**Results for crystals of space group I4/mcm that contain selenium: mean nearest-neighbour distance and lattice parameter c**

The table lists the mean nearest-neighbour distance and lattice parameter c of 8 crystals of space group I4/mcm that contain selenium, calculated with LDA in GPAW 26.7.0.

\begin{tabular}{lrr}
\hline
crystal & mean nearest-neighbour distance (Å) & c (Å) \\
\hline
InTlSe2 & 2.78 & 6.7112 \\
InAuSe2 & 2.72 & 6.5884 \\
TlSe & 2.83 & 6.8611 \\
NaInSe2 & 2.74 & 6.6742 \\
AlTlSe2 & 2.59 & 6.2546 \\
LiInSe2 & 2.72 & 6.5895 \\
InAgSe2 & 2.71 & 6.5308 \\
GaTlSe2 & 2.61 & 6.3140 \\
\hline
\end{tabular}

As a tendency, the lattice parameter c grows with the mean nearest-neighbour distance across these crystals.